**Computed band gaps for crystals of space group Imm2**

The table below lists the band gaps of 6 crystals of space group Imm2, which I calculated with HSE06 in the unnamed code. The crystal structures had been relaxed with PBE before these calculations. I derived the mean atomic mass from the chemical formula, not from the calculations.

```
crystal,band gap (eV),mean atomic mass (u)
NbPtSe2S2,0.0,85.01
Ga3Sb2N,0.0,77.78
Zr3Hf3N8,1.7,65.80
PtWSe2S2,0.0,100.16
Sc3AlGaN5,2.0,30.16
YScInN3,2.3,48.45
```

The band gap and the mean atomic mass mostly move in opposite directions in this table: a larger band gap usually goes with a lower mean atomic mass. The tendency does not hold for YScInN3 and Sc3AlGaN5. The band gap of YScInN3 is larger (2.3 eV, against 2.0 eV for Sc3AlGaN5). Its mean atomic mass is higher (48.45 u, against 30.16 u).